# Values of volume per atom, formation energy and band gap in a set of crystals of two elements

For 12 crystals of two elements, the volume per atom, formation energy and band gap were calculated with PBEsol+D3(BJ) using Quantum ESPRESSO, and the results are collected below.

```
crystal     structure  volume per atom (Å³)  formation energy (eV/atom)  band gap (eV)
SiO2             Ama2                 14.64                       -2.88          5.820
SiO2           P6_222                 13.70                       -2.88          5.592
SiO2           rutile                  7.76                       -2.90          5.570
BN           wurtzite                  5.82                       -1.43          4.928
Na2Se    antifluorite                 24.47                       -1.06          2.150
BAs          wurtzite                 13.33                       -0.02          0.989
Mg3As2          Pn-3m                 22.55                       -0.41          0.784
BP           wurtzite                 11.31                       -0.44          0.727
HgSe        rock salt                 22.00                       -0.11          0.000
HgO            I4/mmm                 13.88                       -0.26          0.000
HgS         rock salt                 19.63                       -0.18          0.000
Sb2Te3           R-3m                 29.79                       -0.11          0.000
```

The formation energy is usually lower where the band gap is larger. BAs runs against this trend: its band gap is larger than that of HgO (0.989 eV against 0.000 eV), yet its formation energy is higher (-0.02 eV/atom against -0.26 eV/atom).